# Crystals of space group Cmm2 that contain silicon: density, band gap and mean nearest-neighbour distance

For 13 crystals of space group Cmm2 that contain silicon, the density, band gap and mean nearest-neighbour distance shown below come from calculations with PBE, run in CP2K 2026.2. Unlike the other columns, the mean atomic mass needs no calculation, since the formula alone fixes it.

```
crystal     mean atomic mass (u)  density (g/cm³)  band gap (eV)  mean nearest-neighbour distance (Å)
Ta2Si2Ge3C                 81.00              8.1          0.000                               2.2877
TaWMo2Si8                  65.11              7.8          0.000                               2.6290
SiGePb2O8                  53.59              7.5          0.000                               1.9219
HfSiSn2O8                  47.67              6.9          1.549                               1.9282
HfSiGeSnO8                 43.83              6.8          1.690                               1.8860
HfSi2GeO8                  36.27              6.3          2.259                               1.8328
TiSiSn2O8                  36.78              5.6          1.764                               1.9043
Si3Ge2PbC2                 57.59              5.5          0.000                               2.1219
ZrSi2GeO8                  29.00              4.9          2.022                               1.8363
Si5Sn2Pb                   73.13              4.6          0.000                               2.5096
Si5Sn2C                    48.73              3.9          0.000                               2.2344
Si5GeSn2                   56.31              3.8          0.184                               2.4681
Si7Ge                      33.65              2.5          0.289                               2.3690
```

The 6 crystals that contain oxygen have a mean band gap of 1.547 eV, the others one of 0.068 eV. As a rule, the mean atomic mass falls as the band gap rises in this table. Not every pair fits. With a band gap of 1.690 eV, HfSiGeSnO8 is ahead of Si7Ge at 0.289 eV, but its mean atomic mass of 43.83 u is higher than the 33.65 u of Si7Ge. Measured volumes are usually a bit smaller than those from PBE, so its densities tend to be slightly low.